Results for crystals of space group Cmcm: formation energy and band gap

For 12 crystals of space group Cmcm, we calculated the formation energy and band gap with PBE, using Quantum ESPRESSO. The results are collected in the table below. The mean atomic mass listed alongside is simply derived from each formula.

\begin{tabular}{lrrr}
\hline
crystal & mean atomic mass (u) & formation energy (eV/atom) & band gap (eV) \\
\hline
K2AgSb & 77.0 & -0.42 & 1.2 \\
ZrTlCuS3 & 75.9 & -1.02 & 0.6 \\
Lu3TaO7 & 74.4 & -3.41 & 3.5 \\
SrIrO3 & 65.6 & -1.63 & 0.0 \\
TiGe2 & 64.4 & -0.41 & 0.0 \\
BiAsO4 & 58.0 & -1.20 & 1.9 \\
FeNi2 & 57.7 & -0.07 & 0.0 \\
ZrSbH3 & 43.2 & -0.15 & 0.0 \\
LiZrCuS3 & 43.0 & -1.19 & 0.5 \\
MgTi2O5 & 25.0 & -3.01 & 2.8 \\
LiMgF3 & 17.6 & -3.22 & 7.1 \\
Li4SiO4 & 13.3 & -2.36 & 5.4 \\
\hline
\end{tabular}

The mean band gap is 4.3 eV among the 3 entries that contain lithium and 1.1 eV among those that do not. As a rule, though not a strict one, the formation energy decreases as the band gap increases. The trend does not hold for K2AgSb and SrIrO3. Although the band gap of K2AgSb is larger (1.2 eV versus 0.0 eV), its formation energy (-0.42 eV/atom) is higher than that of SrIrO3 (-1.63 eV/atom). As is common with PBE, the calculated band gaps tend to be smaller than those found in measurements.